Crystals that contain tantalum: Poisson's ratio, mean nearest-neighbour distance and formation energy

Ran 8 crystals that contain tantalum in SevenNet with SevenNet-0. The table lists the resulting Poisson's ratio, mean nearest-neighbour distance and formation energy.

| crystal | Poisson's ratio | mean nearest-neighbour distance (Å) | formation energy (eV/atom) |
|---|---|---|---|
| TaNbAl2O8 (Immm) | 0.286 | 1.955 | −2.815 |
| KNaTa2O6 (P4/mmm) | 0.262 | 2.162 | −2.688 |
| Zr2TaNbN4 (Pmm2) | 0.344 | 2.237 | −1.375 |
| TaW6 (Fmmm) | 0.444 | 2.730 | −0.064 |
| Ti2TaNbN4 (Pmm2) | 0.338 | 2.155 | −1.411 |
| TaAg4 (I4/m) | 0.417 | 2.893 | 0.318 |
| HfTiTa2N4 (P2/m) | 0.371 | 2.177 | −1.403 |
| HfTa2NbMo4 (P4/mmm) | 0.433 | 2.812 | −0.256 |

Largest value of Poisson's ratio is for TaW6 (0.444). Smallest is for KNaTa2O6 (0.262). Where the Poisson's ratio is higher, the formation energy is mostly higher as well. Compare TaNbAl2O8 and KNaTa2O6. TaNbAl2O8 has the higher Poisson's ratio, 0.286 against 0.262. But its formation energy is lower, −2.815 eV/atom against −2.688 eV/atom.